# Calculated elastic constant C13, density and elastic constant C12 of crystals that contain silicon

For 9 crystals that contain silicon, we calculated the elastic constant C13, density and elastic constant C12 with PET-OMat-S, using UPET 0.3.1, and the results are collected in the table below.

<table>
<tr><th>crystal</th><th>C13 (GPa)</th><th>density (g/cm³)</th><th>C12 (GPa)</th></tr>
<tr><td>PtIr3Si4 (P4mm)</td><td>153.88</td><td>12.87</td><td>248</td></tr>
<tr><td>Ru4SiPb3 (R3)</td><td>68.19</td><td>12.11</td><td>101</td></tr>
<tr><td>TiTa2Si2 (P4/mbm)</td><td>128.24</td><td>9.92</td><td>101</td></tr>
<tr><td>YbNi2SiGe (I4mm)</td><td>110.55</td><td>8.55</td><td>67</td></tr>
<tr><td>CoNi2W2Si4 (P3m1)</td><td>155.34</td><td>8.55</td><td>140</td></tr>
<tr><td>LuMnCoSi2 (I-4m2)</td><td>99.43</td><td>7.75</td><td>95</td></tr>
<tr><td>CoPtRuSi6 (P3m1)</td><td>144.08</td><td>6.54</td><td>115</td></tr>
<tr><td>VSiSnC (P3m1)</td><td>44.82</td><td>4.88</td><td>26</td></tr>
<tr><td>Si7Ge3 (R3m)</td><td>31.10</td><td>3.23</td><td>41</td></tr>
</table>

In general, the density is higher where the elastic constant C12 is higher, although the trend is not strict. The trend does not hold for CoNi2W2Si4 and Ru4SiPb3. Although the elastic constant C12 of CoNi2W2Si4, 140 GPa, is higher than that of Ru4SiPb3, 101 GPa, its density is lower, at 8.55 g/cm³ against 12.11 g/cm³.